### Calculated formation energy, volume per atom and maximum atomic spin moment of crystals of space group Pm

Using the unnamed code at the PBEsol level, I obtained the formation energy, volume per atom and maximum atomic spin moment for 12 crystals of space group Pm, as tabulated below. The mean atomic mass is taken from the formula of each crystal and does not come from the computations.

| crystal | formation energy (eV/atom) | volume per atom (Å³) | mean atomic mass (u) | max. spin moment of an atom (μB) |
|---|---|---|---|---|
| V2Pd3PtGe2 | -0.33 | 14.31 | 95 | 1.184 |
| Mn2Fe2CoNiPt2 | 0.09 | 12.58 | 91 | 2.859 |
| Co10NiPd5 | 0.06 | 11.88 | 74 | 1.865 |
| Fe7Ni3Rh4 | 0.00 | 11.78 | 70 | 2.561 |
| MnCo2Ni6Pd3 | 0.02 | 11.77 | 70 | 3.405 |
| Mg3CoO4 | -2.11 | 11.71 | 24 | 2.199 |
| VGeN2F2 | -1.26 | 11.58 | 32 | 0.740 |
| Hf2TiTaO8 | -3.17 | 10.84 | 59 | 0.449 |
| Hf2TiMoO8 | -2.93 | 10.75 | 52 | 1.000 |
| Hf3Nb2Cr3N8 | -1.18 | 10.12 | 62 | 2.005 |
| FeNi3B4 | -0.36 | 7.78 | 34 | 0.583 |
| MnCo3B4 | -0.45 | 7.66 | 34 | 1.196 |

Crystals with a larger volume per atom tend to have a higher mean atomic mass as well. An exception: Mg3CoO4 has a larger volume per atom than Hf3Nb2Cr3N8 (11.71 Å³ against 10.12 Å³), yet its mean atomic mass of 24 u is lower than the 62 u of Hf3Nb2Cr3N8.

VGeN2F2 is a further exception: its volume per atom is larger than that of Hf2TiMoO8 (11.58 Å³ against 10.75 Å³), yet its mean atomic mass is lower than that of Hf2TiMoO8 (32 u against 52 u). I find the largest volume per atom for V2Pd3PtGe2 and the smallest for MnCo3B4, at 14.31 Å³ and 7.66 Å³ respectively. I find a mean volume per atom of 12.65 Å³ for the 3 crystals that contain palladium, and of 10.53 Å³ for all others.